### Calculated densities of states near the Fermi level of crystals of space group R-3m

The densities of states near the Fermi level of 10 crystals of space group R-3m were calculated with PW91 in FLEUR, and the results are collected in the following table. The calculations were done on structures relaxed beforehand with a separate method, PBE. Only the mean atomic mass does not stem from the calculations, since the formula already determines it.

```
crystal	mean atomic mass (u)	DOS within 0.2 eV of the Fermi level (states/eV per atom)
Ru3Mo2	99.02	1.25
Ti3VC2N2	30.82	0.42
Al4AgRhRu2	65.11	0.39
Ti4WC5	43.54	0.25
Hf3TiN4	79.92	0.33
SrAg4Bi2	133.87	0.17
HgPSe2	97.38	0.50
Li2ScTaIr4	126.08	0.44
CoPtSi4	61.06	0.20
Ta2Nb3N5	71.07	0.46
```

In this set of crystals, knowing the mean atomic mass tells us little about the density of states near the Fermi level. The density of states near the Fermi level ranges from 0.17 states/eV per atom for SrAg4Bi2 up to 1.25 states/eV per atom for Ru3Mo2.